PET-OMAD-S calculations with UPET 0.3.1 were performed for 8 crystals of space group Pmn2_1, and the resulting mean nearest-neighbour distance and density are given in the table. The mean atomic mass column is determined by the formula of each crystal, not by the calculations.

```
crystal  mean nearest-neighbour distance (Å)  mean atomic mass (u)  density (g/cm³)
ZrNiGe2                                2.479                    74             7.76
Al2NiPt                                2.491                    77             9.42
Ga2PN                                  2.057                    46             5.03
Al2PN                                  2.020                    25             2.82
NbVO5                                  1.767                    32             4.09
Si3C                                   1.921                    24             2.74
In2PN                                  2.260                    69             5.74
LiCuBr2                                2.439                    58             4.15
```

In most cases, the mean nearest-neighbour distance is larger where the mean atomic mass is higher. This tendency is not followed by NbVO5 and Al2PN. Although the mean atomic mass of NbVO5 is higher (32 u against 25 u), its mean nearest-neighbour distance of 1.767 Å is smaller than the 2.020 Å of Al2PN.

The largest mean nearest-neighbour distance is found for Al2NiPt (2.491 Å), the smallest for NbVO5 (1.767 Å). For the series Al2PN 2.020 Å, Ga2PN 2.057 Å, In2PN 2.260 Å, obtained by moving one element down its group, each step is accompanied by an increase in mean nearest-neighbour distance.